### Net spin moment per atom and surface energy of films that contain yttrium

I calculated the net spin moment per atom and surface energy of 6 films that contain yttrium with PBE, using VASP, and the table lists the results.

| crystal | crystal structure | film | net moment per atom (μB) | surface energy (J/m²) |
|---|---|---|---|---|
| NdY(11-20) | R-3m | 3.6 Å | 2.39 | 0.96 |
| GdYSb2(11-20) | R-3m | 4.4 Å | 1.75 | 0.85 |
| YTiO3(100) | Pnma | 11.4 Å | 0.20 | 1.09 |
| YFeAsS(100) | P4/nmm | 6.7 Å | 0.54 | 0.48 |
| YCrO3(100) | Pnma | 8.4 Å | 0.60 | 1.40 |
| YFe2B2(100) | I4/mmm | 3.6 Å | 0.74 | 2.18 |

I find the largest net spin moment per atom for NdY(11-20) and the smallest for YTiO3(100), at 2.39 μB and 0.20 μB respectively. In this table the surface energy and the net spin moment per atom show no clear relation.